The following table contains calculated mean nearest-neighbour distance and surface energy for 15 films with (010) faces. The calculations used PET-MAD-S 1.6+D3(BJ) as implemented in UPET 0.3.1.

```
crystal           crystal structure    film  mean nearest-neighbour distance (Å)  surface energy (J/m²)
Sb2Te2Se(010)                    Cm   4.2 Å                                 2.68                   0.26
Cd2HgTe2S(010)                 Imm2   6.7 Å                                 2.65                   0.39
Cd2HgTe2Se(010)                Imm2   6.9 Å                                 2.71                   0.40
Ag2GeS3(010)                 Cmc2_1   7.0 Å                                 2.27                   0.40
ZnCd2Te3(010)                  Imm2  13.5 Å                                 2.69                   0.41
AlGaSe3(010)                     Cm   7.6 Å                                 2.37                   0.43
AlGa3Bi2As2(010)                 Cm   6.5 Å                                 2.52                   0.63
GaAlAs2(010)                     Cm   4.0 Å                                 2.40                   0.73
CaF2(010)                      Pnma   7.3 Å                                 2.24                   0.86
Ga3AsP2(010)                   Imm2  11.7 Å                                 2.35                   1.03
LaNbO4(010)                    C2/c   5.7 Å                                 1.93                   1.15
AlGa3P2N2(010)                   Cm   5.3 Å                                 1.99                   1.23
Li3Zn2SbO6(010)                C2/m   9.0 Å                                 1.99                   1.40
ZnGeN2(010)                  Pna2_1   9.7 Å                                 1.86                   2.09
MgSiN2(010)                  Pna2_1   6.5 Å                                 1.77                   2.36
```

A higher surface energy tends to accompany a smaller mean nearest-neighbour distance, though not in every case. AlGa3Bi2As2(010) departs from this tendency: its surface energy is higher than that of Ag2GeS3(010) (0.63 J/m² against 0.40 J/m²), yet its mean nearest-neighbour distance is larger (2.52 Å against 2.27 Å). In addition, Cd2HgTe2Se(010) has a higher surface energy than Sb2Te2Se(010) (0.40 J/m² and 0.26 J/m², respectively) but a larger mean nearest-neighbour distance (2.71 Å and 2.68 Å, respectively), which constitutes a further exception. Of the crystals listed, Cd2HgTe2Se(010) has the largest mean nearest-neighbour distance (2.71 Å) and MgSiN2(010) the smallest (1.77 Å).